Point defects in crystals that contain zirconium: calculated change in volume per atom, substitution energy, density of states near the Fermi level and distance to the site's neighbours

The table lists change in volume per atom, substitution energy, density of states near the Fermi level and distance to the site's neighbours for 12 point defects in crystals that contain zirconium, all calculated at the r2SCAN level with VASP 6.6.1.

| crystal | crystal structure | defect | change in volume (%) | substitution energy (eV) | DOS within 0.4 eV of the Fermi level (states/eV per atom) | mean distance to neighbours (Å) |
|---|---|---|---|---|---|---|
| Zr2CN | R-3m | Ti-doped, cell of 28 atoms | -1.37 | 0.5 | 0.25 | 2.27 |
| ZrHf2C3 | P-3m1 | Cl-doped, cell of 24 atoms | 3.05 | 0.6 | 0.17 | 2.52 |
| ZrN | NiAs type | Bi-doped, cell of 36 atoms | 1.98 | 7.0 | 0.26 | 2.48 |
| Zr5Si3 | P6_3/mcm | Sn-doped, cell of 32 atoms | 1.55 | 0.9 | 0.49 | 3.01 |
| Zr3Sn | Pm-3n | Sb-doped, cell of 32 atoms | -0.11 | -0.3 | 1.23 | 3.13 |
| ZrNi2Si2 | I4/mmm | Ta-doped, cell of 25 atoms | -1.46 | 1.8 | 0.56 | 2.95 |
| Zr3NbC4 | R-3m | B-doped, cell of 32 atoms | 0.65 | 1.3 | 0.23 | 2.37 |
| ZrGaCo2 | Heusler | Al-doped, cell of 32 atoms | 0.12 | -0.4 | 0.47 | 2.59 |
| Zr2HfTi2N5 | Cm | O-doped, cell of 30 atoms | 0.09 | -1.5 | 0.37 | 2.33 |
| ZrNi4Sn | F-43m | Ga-doped, cell of 24 atoms | -1.41 | -0.3 | 0.83 | 2.83 |
| Zr3Au | Pm-3n | Pd-doped, cell of 32 atoms | -0.17 | 0.3 | 0.97 | 3.06 |
| ZrAlWC | P-6m2 | Nb-doped, cell of 32 atoms | -1.02 | 0.2 | 0.47 | 2.20 |

Between Cl-doped ZrHf2C3 (0.17 states/eV per atom) and Sb-doped Zr3Sn (1.23 states/eV per atom) lies the whole spread of density of states near the Fermi level in this table. In general, distance to the site's neighbours and density of states near the Fermi level go up together here, with a few departures. Compare Cl-doped ZrHf2C3 with Nb-doped ZrAlWC. The distance to the site's neighbours of Cl-doped ZrHf2C3 is 2.52 Å, that of Nb-doped ZrAlWC 2.20 Å, and yet the density of states near the Fermi level of Cl-doped ZrHf2C3 (0.17 states/eV per atom) is lower than that of Nb-doped ZrAlWC (0.47 states/eV per atom). Mean density of states near the Fermi level: 0.28 states/eV per atom for the 4 crystals that contain carbon, 0.65 states/eV per atom for all others. The defects are neutral. Their energies are for atoms exchanged with the pure elements.